### Calculated band gap and maximum zone-centre phonon frequency without LO shift for a set of crystals that contain nitrogen

Quantum ESPRESSO 7.5 calculations with PBEsol give the band gap and maximum zone-centre phonon frequency without LO shift of the 8 crystals that contain nitrogen listed here. The mean atomic mass is not a calculated result but follows from the formula.

\begin{tabular}{lrrrr}
\hline
crystal & structure & band gap (eV) & max. phonon at Γ, no LO shift (cm⁻¹) & mean atomic mass (u) \\
\hline
CsNO3 & R3m & 3.228 & 1358 & 39 \\
ScNO4 & I4\_1/amd & 3.413 & 911 & 20 \\
VMoN2 & P-3m1 & 0.000 & 647 & 44 \\
Y2ScInN4 & P4mm & 0.340 & 606 & 49 \\
ScIn2N3 & P-3m1 & 1.216 & 586 & 53 \\
TaMoN & P3m1 & 0.000 & 510 & 97 \\
In2SbN & P-4m2 & 0.000 & 391 & 91 \\
ZnAgN & half-Heusler & 0.000 & 141 & 62 \\
\hline
\end{tabular}

Crystals with a higher mean atomic mass mostly have a lower maximum zone-centre phonon frequency without LO shift. TaMoN and ZnAgN run against this trend. The mean atomic mass of TaMoN is higher (97 u against 62 u), but its maximum zone-centre phonon frequency without LO shift is higher (510 cm⁻¹ against 141 cm⁻¹).